### Computed mean nearest-neighbour distance and density of states near the Fermi level of crystals that contain magnesium

We computed mean nearest-neighbour distance and density of states near the Fermi level with PBEsol in GPAW for 7 crystals that contain magnesium, and the table gives the results. Unlike the other columns, the mean atomic mass needs no calculation, since the formula fixes it.

```
crystal	structure	mean atomic mass (u)	mean nearest-neighbour distance (Å)	DOS within 0.2 eV of the Fermi level (states/eV per atom)
Li2Mg3Au	P-3m1	47.29	2.776	0.34
MgOsO3	R-3	52.51	1.980	0.63
MgZnAgPb	F-43m	101.19	2.985	0.47
MgCuBi	half-Heusler	98.94	2.743	0.19
Mg6CuAu	P4/mmm	50.79	2.943	0.34
Mg6SnAs	Amm2	42.43	2.892	0.37
BaMgAsCl	P4/nmm	68.00	2.687	0.17
```

Knowing the density of states near the Fermi level of a crystal here tells you little about its mean nearest-neighbour distance. Of all entries, MgOsO3 has the highest density of states near the Fermi level, at 0.63 states/eV per atom, and BaMgAsCl the lowest, at 0.17 states/eV per atom.